The following values of distance to the site's neighbours and change in volume per atom were obtained by calculation for 11 point defects in crystals that contain sulfur. All calculations used MACE-MPA-0 as implemented in MACE 0.3.16.

| crystal | crystal structure | defect | mean distance to neighbours (Å) | change in volume (%) |
|---|---|---|---|---|
| CdAg2SnSeS3 | Cm | 16.7% Cl | 3.06 | 3.8 |
| Mn2SiS4 | Pnma | Au-doped, cell of 28 atoms | 2.76 | 1.2 |
| Cu2SiS3 | Cmc2_1 | Cl-doped, cell of 36 atoms | 2.74 | 1.7 |
| Ti6SeS5 | P-6m2 | 5% Te | 2.70 | 1.9 |
| InS | Pnnm | Sn-doped, cell of 32 atoms | 2.64 | 0.7 |
| PdPtS2 | Pmm2 | Sb-doped, cell of 32 atoms | 2.63 | 2.3 |
| HgS | zinc blende | Pd-doped, cell of 32 atoms | 2.40 | −1.8 |
| CdZnS2 | R3m | Ga-doped, cell of 32 atoms | 2.38 | 0.5 |
| ZnCu2GeS4 | Pmn2_1 | 12.5% Ga | 2.35 | 0.0 |
| Cr2CdS4 | spinel | 25% Co | 2.33 | −2.9 |
| ZnS | R3m | 16.7% Cu | 2.31 | −1.5 |

The largest distance to the site's neighbours in the table is that of CdAg2SnSeS3 with 16.7% Cl, at 3.06 Å, and the smallest is that of ZnS with 16.7% Cu, at 2.31 Å. In general, the distance to the site's neighbours is larger where the change in volume per atom is larger. An exception is found in Sb-doped PdPtS2 and Au-doped Mn2SiS4: the change in volume per atom of Sb-doped PdPtS2 is larger (2.3 % against 1.2 %), but its distance to the site's neighbours of 2.63 Å is smaller than the 2.76 Å of Au-doped Mn2SiS4. Of the crystals listed, 3 contain zinc. Their mean distance to the site's neighbours is 2.35 Å, while that of the others is 2.66 Å.